Using UPET with PET-OMat-S, we computed the volume per atom and density of 14 crystals of space group Cccm, and the table reports the results. Unlike the other columns, the mean atomic mass is fixed by the formula and was not calculated.

```
crystal,mean atomic mass (u),volume per atom (Å³),density (g/cm³)
LiAl4Au,52,16.519,5.224
Nb,93,18.765,8.222
Ga2PbTe4,122,33.264,6.112
ScGeBiTe4,120,31.953,6.214
Mo,96,16.143,9.870
SrIn2S4,64,26.875,3.932
Al4NiAu,61,15.794,6.371
BaGa2Te4,112,36.875,5.064
SrGa2Te4,105,34.319,5.098
SrAl3Ga,48,22.294,3.550
CuS,48,18.105,4.384
CaGa2Te4,99,32.268,5.072
Al4CuAu,61,16.272,6.267
Sc2GeTe4,96,29.593,5.394
```

Of all entries, BaGa2Te4 shows the largest volume per atom and Al4NiAu the smallest, at 36.875 Å³ and 15.794 Å³ respectively. A larger volume per atom is mostly accompanied by a higher mean atomic mass in this set, though not in every case.

An example that departs from the trend is SrAl3Ga. Its volume per atom of 22.294 Å³ lies above the 16.143 Å³ of Mo, yet its mean atomic mass is lower: 48 u against 96 u. A further exception is found for CuS and Al4NiAu: CuS has the larger volume per atom (18.105 Å³ against 15.794 Å³), yet its mean atomic mass of 48 u is lower than the value of 61 u for Al4NiAu.